### Values of formation energy, Poisson's ratio and lattice parameter a for crystals of space group Im-3m that contain nickel

Each of the 8 crystals of space group Im-3m that contain nickel below is given with its formation energy, Poisson's ratio and lattice parameter a. These were calculated with PBEsol in the unnamed code.

| crystal | formation energy (eV/atom) | Poisson's ratio | a (Å) |
|---|---|---|---|
| InNi4Ge3 | −0.08 | 0.4226 | 5.953 |
| AlNi4Ge3 | −0.26 | 0.4059 | 5.804 |
| Al3Ni4Ge | −0.56 | 0.3327 | 5.733 |
| Al4NiRu3 | −0.68 | 0.2710 | 5.901 |
| GaNi4Ge3 | −0.19 | 0.4249 | 5.823 |
| MnNi4Ge3 | −0.17 | 0.4006 | 5.772 |
| MnAl3Ni4 | −0.51 | 0.3195 | 5.717 |
| Al4Ni3Ru | −0.68 | 0.3133 | 5.790 |

The series AlNi4Ge3 −0.26 eV/atom, GaNi4Ge3 −0.19 eV/atom, InNi4Ge3 −0.08 eV/atom changes one element down a group. The formation energy increases with every step. Crystals with a higher formation energy mostly have a higher Poisson's ratio too. Not every pair fits. For InNi4Ge3 the formation energy is −0.08 eV/atom, for GaNi4Ge3 it is −0.19 eV/atom, so InNi4Ge3 has the higher formation energy. Its Poisson's ratio, 0.4226, is still lower than that of GaNi4Ge3, 0.4249. The table can be split by whether the crystals contain aluminium. The 5 that do have a mean formation energy of −0.54 eV/atom. The others have a mean of −0.15 eV/atom.